# Crystals of two elements: computed estimated Vickers hardness, volume per atom and Poisson's ratio

The estimated Vickers hardness, volume per atom and Poisson's ratio of 9 crystals of two elements, calculated at the PET-OMat-S level with UPET, are listed in the table.

| crystal | structure | estimated Vickers hardness (GPa) | volume per atom (Å³) | Poisson's ratio |
|---|---|---|---|---|
| SiC | I2_12_12_1 | 17 | 11.182 | 0.24 |
| SnC | P6_3mc | 14 | 16.400 | 0.20 |
| Si3C | Cmcm | 12 | 15.033 | 0.24 |
| Si7C | Pm | 10 | 17.484 | 0.23 |
| Si9Ge | Cm | 9 | 20.698 | 0.22 |
| SiGe | I2_12_12_1 | 8 | 21.946 | 0.21 |
| SiGe4 | R-3m | 7 | 23.093 | 0.20 |
| SiSn | P2_1 | 4 | 24.337 | 0.24 |
| GeSn | P3m1 | 4 | 30.191 | 0.25 |

The estimated Vickers hardness and the Poisson's ratio of the listed crystals do not appear to be correlated in any clear way.